## Calculated mean nearest-neighbour distances for a set of crystals of three elements

Here we give the mean nearest-neighbour distances for 11 crystals of three elements. These are calculated values, obtained with PET-MAD-S 1.6 in UPET. The mean atomic mass depends only on the formula, so it is not a result of the calculations.

| crystal | mean atomic mass (u) | mean nearest-neighbour distance (Å) |
|---|---|---|
| ZrSi2O6 (C2) | 27.0 | 1.6532 |
| ZrTi3O8 (P-4m2) | 30.2 | 1.9317 |
| In3BAs4 (Cm) | 81.9 | 2.3594 |
| Al2CuAg (P-3m1) | 56.3 | 2.4934 |
| MgGa2As2 (R-3m) | 62.7 | 2.5442 |
| Ba2ZrS4 (I4/mmm) | 70.6 | 2.6823 |
| HgZnTe2 (P3m1) | 130.3 | 2.7008 |
| Cd2TeSe (R3m) | 107.8 | 2.7067 |
| Ge4Te3Se (Cm) | 94.0 | 2.7130 |
| NbRu2Mo (P4/mmm) | 97.7 | 2.7370 |
| Ba3Al2Sn2 (Immm) | 100.5 | 3.0900 |

- In this set, a larger mean nearest-neighbour distance generally comes with a higher mean atomic mass, although the relation is not strict.
- Compare NbRu2Mo and HgZnTe2. The mean nearest-neighbour distance of NbRu2Mo (2.7370 Å) is larger than that of HgZnTe2 (2.7008 Å), but the mean atomic mass of NbRu2Mo (97.7 u) is lower than that of HgZnTe2 (130.3 u).
- Although the mean nearest-neighbour distance of Ba2ZrS4 (2.6823 Å) is close to that of HgZnTe2 (2.7008 Å), their mean atomic mass differs clearly, at 70.6 u and 130.3 u.
- The largest mean nearest-neighbour distance in the table, 3.0900 Å, is found for Ba3Al2Sn2. At the other end, ZrSi2O6 has the smallest mean nearest-neighbour distance, 1.6532 Å.